Scope: 10 crystals that contain carbon. Quantities: density, minimum direct gap and mean nearest-neighbour distance. Method: PBE+rVV10L, run in VASP.

\begin{tabular}{lrrrr}
\hline
crystal & structure & density (g/cm³) & minimum direct gap (eV) & mean nearest-neighbour distance (Å) \\
\hline
SnC & wurtzite & 6.627 & 0.80 & 2.1969 \\
SnC & zinc blende & 6.608 & 0.61 & 2.2013 \\
Cs2PdC2 & P-3m1 & 4.492 & 1.70 & 2.2350 \\
Ge2CO6 & C2 & 4.124 & 3.61 & 1.5574 \\
SiC & P6\_3mc & 3.185 & 3.30 & 1.8918 \\
SiC & zinc blende & 3.183 & 4.50 & 1.8939 \\
SiC & P3m1 & 3.183 & 2.82 & 1.8925 \\
SiC & wurtzite & 3.182 & 3.91 & 1.8907 \\
Si2CO6 & C2 & 2.892 & 6.22 & 1.4938 \\
SiCO4 & F-43m & 2.134 & 5.58 & 1.4104 \\
\hline
\end{tabular}

The minimum direct gap is largest for Si2CO6, at 6.22 eV, and smallest for SnC (zinc blende), at 0.61 eV. Crystals with a higher density mostly have a smaller minimum direct gap.

Compare Ge2CO6 and SiC (P3m1). The density is 4.124 g/cm³ for Ge2CO6 and 3.183 g/cm³ for SiC (P3m1), and the minimum direct gap is 3.61 eV for Ge2CO6 and 2.82 eV for SiC (P3m1). The crystal with the higher density thus has the larger minimum direct gap, against the tendency. Averaged over the 6 crystals that contain silicon, the minimum direct gap is 4.39 eV. Over the remaining crystals it is 1.68 eV.